Maximum atomic spin moment and density of states near the Fermi level of point defects in crystals that contain palladium

The following table gives calculated values of maximum atomic spin moment and density of states near the Fermi level for 11 point defects in crystals that contain palladium. All values were obtained with PBEsol in Quantum ESPRESSO.

| crystal | crystal structure | defect | max. spin moment of an atom (μB) | DOS within 0.4 eV of the Fermi level (states/eV per atom) |
|---|---|---|---|---|
| NiPd | P4mm | 8.33% Ag | 0.797 | 1.40 |
| CoNi3Pd4 | R-3m | Ni-on-Co antisite, cell of 32 atoms | 2.071 | 1.39 |
| CoNi3PdPt3 | P-4m2 | 8.33% Cu | 2.017 | 1.24 |
| MnNi6Pd | P4/mmm | 16.7% Zn | 3.058 | 1.23 |
| Co4PdPt3 | Pmmm | 16.7% Al | 1.781 | 1.17 |
| CoNiPd | P3m1 | 11.1% Ag | 1.916 | 1.16 |
| FeNiPd2 | P2/m | Ni-on-Pd antisite (next to 4 Fe, 2 Ni and 6 Pd), cell of 32 atoms | 3.075 | 1.00 |
| FePd | NiAs type | Pd vacancy, cell of 35 atoms | 2.947 | 0.97 |
| Fe3Pd3Pt2 | P-4m2 | 12.5% Zn | 3.061 | 0.87 |
| FeNi2Pd | P4/mmm | Ni-on-Pd antisite, cell of 32 atoms | 3.050 | 0.87 |
| Li2MgMnPd4 | R-3m | 25% In | 3.562 | 0.44 |

Crystals with a higher density of states near the Fermi level tend, on the whole, to have a smaller maximum atomic spin moment. One departure concerns the Ni-on-Co antisite in CoNi3Pd4 and Co4PdPt3 with 16.7% Al. With a density of states near the Fermi level of 1.39 states/eV per atom, the Ni-on-Co antisite in CoNi3Pd4 exceeds Co4PdPt3 with 16.7% Al (1.17 states/eV per atom), while its maximum atomic spin moment, at 2.071 μB, is larger than that of Co4PdPt3 with 16.7% Al, at 1.781 μB. A similar exception is presented by the Ni-on-Pd antisite in FeNiPd2 and the Ni-on-Pd antisite in FeNi2Pd. Of the two, the Ni-on-Pd antisite in FeNiPd2 has the higher density of states near the Fermi level (1.00 states/eV per atom and 0.87 states/eV per atom, respectively), while its maximum atomic spin moment of 3.075 μB is nonetheless larger than the value of 3.050 μB obtained for the Ni-on-Pd antisite in FeNi2Pd. The 4 crystals that contain iron have a mean maximum atomic spin moment of 3.033 μB, compared with 2.172 μB for the remainder. For NiPd with 8.33% Ag and the Ni-on-Co antisite in CoNi3Pd4 the density of states near the Fermi level is practically the same (1.40 states/eV per atom and 1.39 states/eV per atom), whereas the maximum atomic spin moment is not (0.797 μB and 2.071 μB).